**Surface energy and mean nearest-neighbour distance of films that contain lanthanum**

Using MACE-MPA-0 as implemented in MACE 0.3.16, the surface energy and mean nearest-neighbour distance of 11 films that contain lanthanum were calculated. The results are shown below.

| crystal | crystal structure | film | surface energy (J/m²) | mean nearest-neighbour distance (Å) |
|---|---|---|---|---|
| LaLuO3(010) | P2_1/m | 7.5 Å | 1.02 | 2.1909 |
| LaSbTe(100) | P4/nmm | 6.6 Å | 0.83 | 3.1351 |
| LaAlGe(110) | I4_1md | 6.2 Å | 0.88 | 2.7110 |
| LaNi2As2(100) | P4/nmm | 6.3 Å | 0.97 | 2.5006 |
| La2Al2GaAs(010) | Imm2 | 6.5 Å | 0.84 | 2.7384 |
| LaSb(001) | rock salt | 9.7 Å | 0.48 | 3.2259 |
| La2AlPtSi2(100) | Imm2 | 8.5 Å | 1.13 | 2.6635 |
| La4InTe3(100) | I4/mmm | 16.0 Å | 0.46 | 3.2035 |
| LaCuAg(11-20) | P-6m2 | 6.9 Å | 0.87 | 2.8205 |
| LaAgSO(100) | P4/nmm | 4.1 Å | 0.61 | 2.3805 |
| La2CdRh2(100) | P4/mbm | 11.4 Å | 0.88 | 2.7815 |

LaSb(001) shows the largest mean nearest-neighbour distance in the table (3.2259 Å), while the smallest belongs to LaLuO3(010) (2.1909 Å). Where the mean nearest-neighbour distance is larger, the surface energy is mostly lower. For La2CdRh2(100) (mean nearest-neighbour distance 2.7815 Å, surface energy 0.88 J/m²) and LaAgSO(100) (mean nearest-neighbour distance 2.3805 Å, surface energy 0.61 J/m²), the tendency fails: the larger mean nearest-neighbour distance belongs to La2CdRh2(100), yet its surface energy is higher.